# Table of band gap and mean nearest-neighbour distance for a set of films that contain nitrogen

Calculations with r2SCAN+D3(BJ) in the unnamed plane-wave code have now been completed for 14 films that contain nitrogen, and the table presents the resulting band gap and mean nearest-neighbour distance.

\begin{tabular}{lrrrr}
\hline
crystal & crystal structure & film & band gap (eV) & mean nearest-neighbour distance (Å) \\
\hline
Lu3InN4(010) & C2/m & 8.3 Å & 0.6 & 2.223 \\
ScN(001) & rock salt & 4.5 Å & 0.9 & 2.130 \\
NbN(11-20) & NiAs type & 7.5 Å & 0.0 & 2.101 \\
MgZn2N2(10-11) & P-3m1 & 7.7 Å & 0.8 & 2.063 \\
NaScZn4N4(100) & P2/m & 11.5 Å & 1.2 & 2.049 \\
Ti6NO2(11-20) & P-31m & 10.2 Å & 0.0 & 2.034 \\
Sc4InN5(100) & C2/m & 4.6 Å & 0.0 & 2.002 \\
TiMoN(110) & I4\_1md & 7.4 Å & 0.0 & 1.981 \\
YGaIn2N4(010) & Cm & 3.6 Å & 1.8 & 1.955 \\
ScAl2InN4(11-20) & P3m1 & 8.3 Å & 1.7 & 1.928 \\
GaN(110) & – & 10 Å, Ga at the surface & 2.0 & 1.901 \\
GaAlN2(100) & P-4m2 & 11.0 Å & 2.5 & 1.873 \\
CdCN2(11-20) & R-3m & 5.3 Å & 2.5 & 1.469 \\
ZnCN2(110) & I-42d & 12.4 Å & 3.5 & 1.396 \\
\hline
\end{tabular}

Crystals with a larger mean nearest-neighbour distance tend to have a smaller band gap, although the relation is not strict. ScN(001) and Sc4InN5(100) form an exception: the larger mean nearest-neighbour distance belongs to ScN(001) (2.130 Å, compared with 2.002 Å), whereas its band gap (0.9 eV) is larger than that of Sc4InN5(100) (0.0 eV).